Listed below are the distance to the site's neighbours and change in volume per atom of 10 point defects in crystals that contain germanium, as calculated using PBEsol and the unnamed code.

```
crystal       crystal structure                      defect  mean distance to neighbours (Å)  change in volume (%)
Ge                     P6_3/mmc   N-doped, cell of 48 atoms                           2.1050                 -2.63
SiGe2Sn                   P-4m2                     12.5% B                           2.1436                 -2.75
Si5Ge7Sn2                   R3m  Al-doped, cell of 42 atoms                           2.4682                  0.10
Mg2Zn2SiGeS8               C2/m  Ga-doped, cell of 56 atoms                           2.4764                 -0.06
Ti4Co7Ge6                 Im-3m                    16.7% Sb                           2.4915                  3.29
MgCu2GeTe4                I-42m  Pd-doped, cell of 32 atoms                           2.5973                  0.52
Pt8Si5Ge3                    Cm                      20% As                           2.6831                  1.99
Sc2GeTe2Se2                Imm2                      25% As                           2.6865                  0.31
WSiGe                      I4mm                    11.1% In                           2.7385                  2.31
RhGe                      P2_13  Sn-doped, cell of 32 atoms                           2.8499                  1.44
```

There is a tendency for the distance to the site's neighbours to increase along with the change in volume per atom: crystals with a larger change in volume per atom mostly have a larger distance to the site's neighbours. Not all crystals follow this pattern. The change in volume per atom is larger for Ti4Co7Ge6 with 16.7% Sb (3.29 %) than for Sc2GeTe2Se2 with 25% As (0.31 %), whereas the distance to the site's neighbours of Ti4Co7Ge6 with 16.7% Sb (2.4915 Å) is smaller than that of Sc2GeTe2Se2 with 25% As (2.6865 Å). The change in volume per atom ranges from -2.75 % for SiGe2Sn with 12.5% B to 3.29 % for Ti4Co7Ge6 with 16.7% Sb.